### Minimum direct gap and mean nearest-neighbour distance for a set of films with (010) faces that contain oxygen

Listed: minimum direct gap and mean nearest-neighbour distance of 9 films with (010) faces that contain oxygen, computed with r2SCAN in VASP.

```
crystal,crystal structure,film,minimum direct gap (eV),mean nearest-neighbour distance (Å)
NaMoO3F(010),P2_1/m,7.4 Å,3.574,1.8991
LaCO(010),C2/m,7.9 Å,3.373,1.9414
YNbO4(010),Imm2,9.9 Å,3.872,1.9381
Ag2SO4(010),Fddd,11.3 Å,1.889,1.7312
HfSiO4(010),Cmmm,13.1 Å,2.201,1.8380
ZrGeO4(010),Cmmm,13.4 Å,1.767,1.9245
LiGaO2(010),Pna2_1,9.6 Å,3.361,1.8395
MgV2O6(010),C2/m,6.9 Å,3.073,1.7183
MgCd3O4(010),Amm2,12.9 Å,0.809,2.0571
```

In this table, the mean nearest-neighbour distance does not follow the minimum direct gap in any clear way. The largest minimum direct gap is found for YNbO4(010) (3.872 eV), the smallest for MgCd3O4(010) (0.809 eV).